# Crystals that contain nitrogen and their minimum direct gaps

The minimum direct gaps shown here for 17 crystals that contain nitrogen were not measured but calculated, with HSE06 as implemented in VASP. Structural relaxation had been carried out separately, with r2SCAN, prior to these calculations. Unlike the other columns, the mean atomic mass was derived from the formula of each crystal rather than calculated.

| crystal | mean atomic mass (u) | minimum direct gap (eV) |
|---|---|---|
| ScAl3N4 (Pm) | 23 | 5.07 |
| ScAlN2 (Pna2_1) | 25 | 4.35 |
| Sc2AlN3 (P-3m1) | 26 | 3.06 |
| Si3Ge3N8 (P-6) | 30 | 4.86 |
| YSc4N5 (I4/m) | 34 | 1.69 |
| Ga3AlN4 (R3m) | 37 | 3.48 |
| CdCN2 (R-3m) | 38 | 3.69 |
| Al3GaIn2N6 (P3m1) | 39 | 1.90 |
| ScGa3N4 (Pm) | 39 | 3.45 |
| ScGa5N6 (P3m1) | 40 | 3.31 |
| Sc2InN3 (P-3m1) | 41 | 3.36 |
| GaN (zinc blende) | 42 | 3.05 |
| ScInN2 (C2/m) | 47 | 2.57 |
| YAlIn2N4 (Pmm2) | 50 | 1.44 |
| Ga3In2N5 (I-4m2) | 51 | 1.65 |
| Y3ScIn2N6 (Pmmm) | 52 | 1.38 |
| YIn5N6 (P31m) | 62 | 1.43 |

The mean atomic mass and the minimum direct gap tended to move in opposite directions: where the mean atomic mass was higher, the minimum direct gap was usually smaller. This did not hold for Sc2InN3 and YSc4N5. The mean atomic mass of Sc2InN3, 41 u, exceeded that of YSc4N5, 34 u, but the minimum direct gap of Sc2InN3 was larger, at 3.36 eV against 1.69 eV. The largest minimum direct gap in the table was found for ScAl3N4 (5.07 eV), the smallest for Y3ScIn2N6 (1.38 eV). The 4 crystals that contain yttrium had a mean minimum direct gap of 1.48 eV, against 3.37 eV for the others.